Estimated Vickers hardness and longitudinal speed of sound of crystals of space group P-43m

This table reports calculated estimated Vickers hardness and longitudinal speed of sound for 14 crystals of space group P-43m. The calculations used LDA in CP2K 2026.2.

| crystal | estimated Vickers hardness (GPa) | longitudinal speed of sound (km/s) |
|---|---|---|
| B4P3N | 29.32 | 12.03 |
| B4AsN3 | 38.44 | 11.78 |
| Al4P3N | 8.94 | 8.38 |
| Si7Ge | 9.81 | 8.00 |
| Si7Sn | 8.73 | 7.27 |
| B4SbAs3 | 18.24 | 7.19 |
| Si5Ge3 | 9.57 | 6.88 |
| Ga4P3N | 9.18 | 6.35 |
| Si3Ge5 | 9.08 | 6.05 |
| Si3Ge4Sn | 8.10 | 5.65 |
| Ge7Sn | 7.20 | 4.82 |
| Ga4SbAs3 | 6.07 | 4.67 |
| In4As3P | 4.36 | 4.27 |
| In4Sb3P | 3.64 | 3.83 |

With 12.03 km/s, B4P3N shows the highest longitudinal speed of sound of the crystals listed, whereas In4Sb3P shows the lowest longitudinal speed of sound, 3.83 km/s. The data show a tendency for the estimated Vickers hardness to be higher in crystals whose longitudinal speed of sound is higher.

Comparing Al4P3N with B4SbAs3 gives a counterexample. The longitudinal speed of sound of Al4P3N (8.38 km/s) exceeds that of B4SbAs3 (7.19 km/s), while the estimated Vickers hardness of Al4P3N (8.94 GPa) is lower than that of B4SbAs3 (18.24 GPa). Along B4P3N 12.03 km/s, Al4P3N 8.38 km/s, Ga4P3N 6.35 km/s, where one element descends its group in the periodic table, every step lowers the longitudinal speed of sound. Separating the 3 crystals that contain boron from the others gives mean longitudinal speed of sound values of 10.33 km/s and 6.02 km/s, respectively.